## Calculated volume per atom and lattice parameter b for crystals of space group C222 that contain silicon

The table below lists volume per atom and lattice parameter b for 12 crystals of space group C222 that contain silicon, calculated with PBEsol in Quantum ESPRESSO.

```
crystal       volume per atom (Å³)  b (Å)
W2MoSi6                     13.279   7.93
Ti2CrSi6                    13.052   8.01
Nb2CrSi6                    13.531   8.16
Ta2CrSi6                    13.507   8.16
Ta2NbSi6                    14.312   8.25
TiTaSi3Ge                   14.437   8.33
TiTaV2Si8                   13.268   8.47
TiTa2WSi4Ge4                14.762   8.67
Ta4W4SiCN4                  12.313   8.93
HfSi2GeO8                   10.430   9.31
Si2SnO6                     16.173   9.53
ZrHfSi2O8                   11.252   9.82
```

Of all entries, ZrHfSi2O8 shows the largest lattice parameter b (9.82 Å) and W2MoSi6 the smallest (7.93 Å). Sorting by lattice parameter b does not bring the volumes per atom into any recognisable order. For the 3 entries that contain oxygen, the mean lattice parameter b is 9.55 Å. The remaining entries give 8.32 Å.